Please find below the density, volume per atom and density of states near the Fermi level of 6 crystals that contain vanadium, which I calculated with rVV10 in VASP 6.6.1. I should add that the mean atomic mass comes from the formula, not from the calculations.

| crystal | structure | density (g/cm³) | mean atomic mass (u) | volume per atom (Å³) | DOS within 0.2 eV of the Fermi level (states/eV per atom) |
|---|---|---|---|---|---|
| VMn | WC type | 6.98 | 53 | 12.591 | 1.74 |
| V3Ge | Pm-3n | 6.80 | 56 | 13.756 | 1.58 |
| V3Sb | Pm-3n | 7.48 | 69 | 15.241 | 0.68 |
| HfVP2 | Imm2 | 7.48 | 73 | 16.175 | 0.75 |
| V3Pb | Pm-3n | 9.27 | 90 | 16.120 | 1.55 |
| VMoI6 | P-31m | 5.36 | 114 | 35.185 | 0.57 |

The mean atomic mass and the volume per atom tend to rise together: crystals with a higher mean atomic mass mostly show a larger volume per atom. This does not hold for V3Pb and HfVP2. The mean atomic mass of V3Pb is higher, at 90 u against 73 u, but its volume per atom is smaller, at 16.120 Å³ against 16.175 Å³. Of the crystals in the table, VMoI6 has the largest volume per atom, at 35.185 Å³, and VMn has the smallest volume per atom, at 12.591 Å³.